# Calculated elastic constant C12 and transverse speed of sound of crystals that contain phosphorus

Calculations with PBEsol in VASP have given us the elastic constant C12 and transverse speed of sound of 11 crystals that contain phosphorus, which are set out in the table below. The column for mean atomic mass is derived from the formulas alone and required no calculation.

```
crystal        structure  C12 (GPa)  mean atomic mass (u)  transverse speed of sound (km/s)
GaPt5P            P4/mmm      242.3                   154                              2.12
Sr2AuP           Heusler       22.2                   101                              2.16
Ga4Sb2AsP           P3m1       41.7                    79                              2.56
Mo2AsP             P-6m2      125.3                    74                              3.95
Sn3P4              P-43m       30.2                    69                              2.50
Ca2PBr              R-3m       23.1                    48                              2.80
VNiP        half-Heusler      159.0                    47                              2.54
Al3CuP2Se2         P-4m2       38.2                    46                              3.13
Al4As3P            I-42m       57.3                    45                              3.47
Be2SiSnP4            I-4       58.2                    36                              4.19
Al4AsPN2           P-42m       74.2                    30                              3.78
```

As the transverse speed of sound becomes higher, the mean atomic mass generally becomes lower, though a few crystals may depart from this pattern. The comparison between Mo2AsP and VNiP runs the other way. Although the transverse speed of sound of Mo2AsP is higher, at 3.95 km/s against 2.54 km/s, its mean atomic mass is higher, at 74 u against 47 u. The transverse speed of sound ranges from 2.12 km/s for GaPt5P up to 4.19 km/s for Be2SiSnP4.